Calculations with r2SCAN in the unnamed code supply the density of states near the Fermi level, distance to the site's neighbours and change in volume per atom of the 11 point defects in crystals that contain phosphorus gathered in the following table.

```
crystal      crystal structure                      defect  DOS within 0.4 eV of the Fermi level (states/eV per atom)  mean distance to neighbours (Å)  change in volume (%)
LaNi2P2                 I4/mmm                       10% S                                                       0.61                            2.487                  3.86
NiMoP                    P-62m                    16.7% As                                                       0.63                            2.292                  1.69
BaZn2P2                 I4/mmm                      25% Ga                                                       0.22                            2.456                  1.65
MgPt5P                  P4/mmm  Cl-doped, cell of 28 atoms                                                       0.42                            2.533                  1.58
Hf4BiAsP2                P-6m2   Y-doped, cell of 32 atoms                                                       0.32                            2.678                  1.43
AlGaPN                    Pmm2  Cd-doped, cell of 32 atoms                                                       0.11                            2.379                  1.42
AlP                  NiAs type                    6.25% Si                                                       0.20                            2.569                  0.83
Ba3Zn2Au2P4              P-3m1  Al-doped, cell of 44 atoms                                                       0.22                            2.478                  0.12
Ti2SbP                P6_3/mmc  Sn-doped, cell of 32 atoms                                                       0.51                            2.841                  0.08
In2SbP                     R3m  Sn-doped, cell of 28 atoms                                                       0.14                            2.749                 −0.19
SrHfP2                    R-3m  Eu-doped, cell of 28 atoms                                                       0.25                            2.972                 −0.81
```

As a rule, the change in volume per atom tends to be smaller where the distance to the site's neighbours is larger. Against this tendency, LaNi2P2 with 10% S has a larger distance to the site's neighbours than Cd-doped AlGaPN (2.487 Å against 2.379 Å) but a larger change in volume per atom (3.86 % against 1.42 %). Although LaNi2P2 with 10% S and Al-doped Ba3Zn2Au2P4 are almost alike in distance to the site's neighbours, at 2.487 Å and 2.478 Å, their changes in volume per atom of 3.86 % and 0.12 % are clearly apart.